I ran PET-OMAD-S calculations in UPET for 11 crystals of space group R3m that contain phosphorus, and the table gives the resulting maximum zone-centre phonon frequency without LO shift, elastic constant C44 and c-axis thermal expansion coefficient at 300 K.

| crystal | max. phonon at Γ, no LO shift (cm⁻¹) | C44 (GPa) | c-axis thermal expansion coefficient at 300 K (×10⁻⁶/K) |
|---|---|---|---|
| GaTlAsP | 327.3 | 25 | 15 |
| K4ZnAsP | 396.6 | 4 | 8 |
| GaInP2 | 344.8 | 30 | 7 |
| AlGa3P4 | 439.0 | 39 | 5 |
| Ga4SbAs2P | 347.7 | 32 | 5 |
| GaInAsP | 335.8 | 28 | 4 |
| Al3GaAs3P | 428.1 | 32 | 4 |
| AlBPN | 834.8 | 70 | 2 |
| GaBP2 | 708.5 | 59 | 1 |
| Ga2PN | 560.9 | 53 | 1 |
| InBPN | 922.9 | 43 | 1 |

- A mean c-axis thermal expansion coefficient at 300 K of 1 ×10⁻⁶/K is found for the 3 crystals that contain boron, compared with 6 ×10⁻⁶/K for the remainder.
- Crystals with a larger c-axis thermal expansion coefficient at 300 K tend to have a lower elastic constant C44, although the trend is not strict.
- This does not hold for AlGa3P4 and GaInAsP. Although the c-axis thermal expansion coefficient at 300 K of AlGa3P4 is larger (5 ×10⁻⁶/K compared with 4 ×10⁻⁶/K), its elastic constant C44 is higher (39 GPa compared with 28 GPa).

It should be kept in mind that such calculations do not show whether every one of these crystals can be made. Some are known only as hypothetical structures.